**Minimum direct gaps of crystals of space group P4_12_12**

For 8 crystals of space group P4_12_12, the table gives the minimum direct gaps as GLLB-SC calculations in GPAW 26.7.0 yield them. All calculations start from structures that PBEsol had already relaxed. The mean atomic mass in the table follows from the formula and not from the calculations.

```
crystal  mean atomic mass (u)  minimum direct gap (eV)
CO2                     14.67                   10.640
SiO2                    20.03                    9.835
LiAlO2                  16.48                    8.329
PbF2                    81.73                    7.014
GeF2                    36.88                    6.667
GeO2                    34.88                    6.301
SnF2                    52.24                    5.683
ZnP2                    42.44                    2.498
```

As a rule, the crystals with the higher mean atomic mass show the smaller minimum direct gap. One exception involves PbF2 and GeO2. Although PbF2 has the higher mean atomic mass, with 81.73 u against 34.88 u, its minimum direct gap of 7.014 eV is larger than that of GeO2, 6.301 eV. The minimum direct gap drops step by step as one element descends its group: CO2 10.640 eV, SiO2 9.835 eV, GeO2 6.301 eV.